## Computed volume per atom and density for a set of crystals of three elements

For 13 crystals of three elements we collect here the volume per atom and density, obtained from calculations with PET-OMat-S in UPET 0.3.1. The mean atomic mass column needs no calculation, since it is fixed by the formula of each crystal.

\begin{tabular}{lrrrr}
\hline
crystal & structure & volume per atom (Å³) & density (g/cm³) & mean atomic mass (u) \\
\hline
Hf4P4C & I4/mmm & 23.69 & 6.618 & 94.4 \\
Pt8SeS7 & P1 & 17.85 & 10.836 & 116.5 \\
LiTa2Mo & Heusler & 16.40 & 11.767 & 116.2 \\
YPt3B & Pm-3m & 16.31 & 13.950 & 137.0 \\
TiTaC2 & R3m & 13.72 & 7.650 & 63.2 \\
TbCo2Ni3 & Cmmm & 13.61 & 9.210 & 75.5 \\
Nb8C5N & Cmmm & 12.71 & 7.630 & 58.4 \\
Mn5Co4Pt & P4/mmm & 12.34 & 9.490 & 70.6 \\
HfSiO4 & P2/c & 11.32 & 6.618 & 45.1 \\
GeSnO4 & P2\_1/c & 11.13 & 6.347 & 42.6 \\
SmCuO3 & cubic perovskite & 11.08 & 7.853 & 52.4 \\
Li4NbO4 & I4/m & 11.00 & 3.097 & 20.5 \\
Li8CrO6 & R-3 & 8.30 & 2.714 & 13.6 \\
\hline
\end{tabular}

The volume per atom is largest for Hf4P4C (23.69 Å³) and smallest for Li8CrO6 (8.30 Å³). On the whole, the mean atomic mass is higher in crystals whose volume per atom is larger, although not in every case. The tendency breaks down for Hf4P4C and YPt3B: Hf4P4C has the larger volume per atom of the two (23.69 Å³ against 16.31 Å³), yet its mean atomic mass (94.4 u) is lower than that of YPt3B (137.0 u).